**The maximum atomic spin moment and mean nearest-neighbour distance of crystals of space group Pmn2_1**

In this table you will find 8 crystals of space group Pmn2_1. I computed their maximum atomic spin moment and mean nearest-neighbour distance with PBEsol, running VASP 6.6.1. The column with the mean atomic mass needs no calculation, since the formula already fixes it.

```
crystal    mean atomic mass (u)  max. spin moment of an atom (μB)  mean nearest-neighbour distance (Å)
MnCdTe2                   105.6                              4.25                                2.721
Na2CoGeO4                  30.2                              2.49                                1.911
FeBiBr                    114.9                              2.24                                2.540
FeBiI                     130.6                              1.85                                2.615
LaYV2O6                    42.6                              1.75                                2.050
Nb2MnCrP2                  59.1                              1.55                                2.383
VWO4                       49.8                              1.34                                1.928
VNiAs2                     64.9                              0.71                                2.393
```

I find the largest mean nearest-neighbour distance for MnCdTe2, at 2.721 Å, and the smallest for Na2CoGeO4, at 1.911 Å. Where the mean atomic mass is higher, the mean nearest-neighbour distance is mostly larger as well. I would point to FeBiBr and MnCdTe2 as a case that goes against this. Although FeBiBr has the higher mean atomic mass (114.9 u, compared with 105.6 u), its mean nearest-neighbour distance (2.540 Å) is smaller than that of MnCdTe2 (2.721 Å).